The following table gives calculated values of ionisation energy and electron affinity for 17 sheets that contain sulfur. The calculations were carried out in GPAW at the LDA level. All calculations start from crystal structures that had been relaxed beforehand with rev-vdW-DF2.

```
crystal            form  ionisation energy (eV)  electron affinity (eV)
HfSnS4     single layer                    6.69                    6.61
PtSnS4         3 layers                    6.17                    5.40
GaSBr          2 layers                    6.59                    5.30
PtS2           4 layers                    5.68                    5.23
PtSeS          3 layers                    5.40                    5.12
PdS2           2 layers                    5.47                    4.94
Sn2SbS2I3      2 layers                    5.30                    4.48
SnPS3          2 layers                    5.73                    4.22
GeSnS2     single layer                    5.11                    4.14
WS2        single layer                    5.95                    4.09
GeSnSeS    single layer                    5.04                    4.08
Ge2SeS         4 layers                    4.93                    3.91
W2SeS3         2 layers                    5.13                    3.90
GeS            3 layers                    5.11                    3.80
Ge4TeSeS2  single layer                    4.75                    3.64
Sn2SeS     single layer                    4.69                    3.58
SnS            2 layers                    4.68                    3.56
```

On the whole, the electron affinity is larger where the ionisation energy is higher, even if not every pair of crystals follows this pattern. An exception to the trend appears when WS2 is compared with PtSeS. The ionisation energy of WS2, 5.95 eV, is higher than that of PtSeS, 5.40 eV, and still its electron affinity is smaller, 4.09 eV against 5.12 eV. If only the 6 crystals that contain selenium are considered, the average ionisation energy is 4.99 eV, whereas the other crystals give an average of 5.68 eV.